The table below lists the minimum direct gap and electron affinity of 8 sheets that contain iodine, calculated with PBE+D3(BJ) in the unnamed plane-wave code.

```
crystal           form  minimum direct gap (eV)  electron affinity (eV)
BiSbS2I2  single layer                      1.6                     3.9
CaCdI4    single layer                      2.6                     4.1
NbI2O         2 layers                      0.8                     4.4
LaYI2O2       2 layers                      3.6                     2.8
CaPb3I8       2 layers                      2.9                     3.6
MgCdI4    single layer                      2.5                     4.0
PbI2          3 layers                      2.3                     3.8
SrIF      single layer                      4.7                     2.1
```

The minimum direct gap ranged from 0.8 eV for NbI2O to 4.7 eV for SrIF. A larger electron affinity mostly went together with a smaller minimum direct gap. CaCdI4 and BiSbS2I2 went against this trend. CaCdI4 had the larger electron affinity of the two (4.1 eV against 3.9 eV), yet its minimum direct gap was larger: 2.6 eV against 1.6 eV.